## Table of densities of states near the Fermi level for crystals that contain germanium

For this report I calculated the densities of states near the Fermi level of 14 crystals that contain germanium with HSE06, using VASP, and the results are collected in the table. The crystal structures used here had already been relaxed with r2SCAN. I added the mean atomic mass for comparison. It is taken from the formula and is not an output of the calculations.

```
crystal       structure  mean atomic mass (u)  DOS within 0.2 eV of the Fermi level (states/eV per atom)
GeSn        zinc blende                    96                                                       0.01
CdAu2GeTe4        I-42m                   136                                                       0.02
GeSn               Pmma                    96                                                       0.03
Ge5C               P3m1                    63                                                       0.07
BaGe2         CdI2 type                    94                                                       0.08
Ge3C               P3m1                    57                                                       0.11
Au2GeSe3           Imm2                   117                                                       0.13
TiNiSiGe         Pmn2_1                    52                                                       0.17
CaGe2            rutile                    62                                                       0.21
ZrHf3Si3Ge           Pm                    98                                                       0.21
Ni2SiGe            P2_1                    55                                                       0.22
SiGe          NiAs type                    50                                                       0.29
Co3PdSi3Ge           R3                    55                                                       0.30
TiCoSiGe         Pmn2_1                    52                                                       0.31
```

The density of states near the Fermi level ranges from 0.01 states/eV per atom for GeSn (zinc blende) to 0.31 states/eV per atom for TiCoSiGe. In general I found that a higher density of states near the Fermi level goes together with a lower mean atomic mass, but not in every case. An example that breaks the pattern is ZrHf3Si3Ge compared with Ge5C. Its density of states near the Fermi level (0.21 states/eV per atom) is higher than that of Ge5C (0.07 states/eV per atom), and still its mean atomic mass (98 u) is higher than the 63 u of Ge5C. Au2GeSe3 is another exception: its density of states near the Fermi level is higher than that of GeSn (zinc blende) (0.13 states/eV per atom against 0.01 states/eV per atom), but its mean atomic mass is higher (117 u against 96 u). The mean density of states near the Fermi level is 0.25 states/eV per atom among the 6 crystals that contain silicon and 0.08 states/eV per atom among those that do not.